# Computed values: defect formation energy and maximum gap near the Fermi level of point defects in crystals that contain carbon

The table below lists the defect formation energy and maximum gap near the Fermi level of 12 point defects in crystals that contain carbon, all calculated with PBEsol in VASP 6.6.1.

| crystal | crystal structure | defect | defect formation energy (eV) | max. gap near the Fermi level (eV) |
|---|---|---|---|---|
| KCSN | Pbcm | S vacancy, cell of 31 atoms | 1.389 | 4.007 |
| CaH2CClO3 | C2/m | Cl vacancy, cell of 31 atoms | 3.617 | 3.176 |
| MgH4C4O4 | C2 | O vacancy (site 2 of 2), cell of 25 atoms | 4.964 | 2.528 |
| SiSnC2 | P3m1 | Si vacancy, cell of 35 atoms | 7.244 | 1.773 |
| B2CS | R3m | S vacancy, cell of 27 atoms | 2.479 | 1.593 |
| SiC | P6_3mc | C-on-Si antisite (site 1 of 3), cell of 48 atoms | 3.252 | 1.384 |
| Si4SnC5 | R3m | Sn-on-Si antisite (site 4 of 4), cell of 40 atoms | 2.586 | 1.064 |
| SiC3 | R3m | C vacancy (next to 4 C), −0.75% biaxial strain in the (0001) plane, cell of 27 atoms | 4.765 | 0.634 |
| MgGeCS | Pmm2 | S-on-Ge antisite, cell of 32 atoms | 1.668 | 0.472 |
| VAlC2 | R3m | V vacancy, cell of 27 atoms | 8.156 | 0.374 |
| ZrSiC2 | P3m1 | Si-on-Zr antisite (site 3 of 3), cell of 36 atoms | 0.018 | 0.282 |
| Si2C3 | R3m | Si vacancy (site 1 of 4), cell of 39 atoms | 5.992 | 0.225 |

A quick scan shows that the maximum gap near the Fermi level ranges from 0.225 eV for the Si vacancy in Si2C3 up to 4.007 eV for the S vacancy in KCSN. Comparing maximum gap near the Fermi level and defect formation energy in this table, no clear relation between the two appears. Here is another way to group the data. Taking only the 6 crystals that contain silicon, the mean maximum gap near the Fermi level is 0.894 eV. All the others give 2.025 eV. Here every defect is neutral, and the energies assume that atoms are exchanged with the pure elements.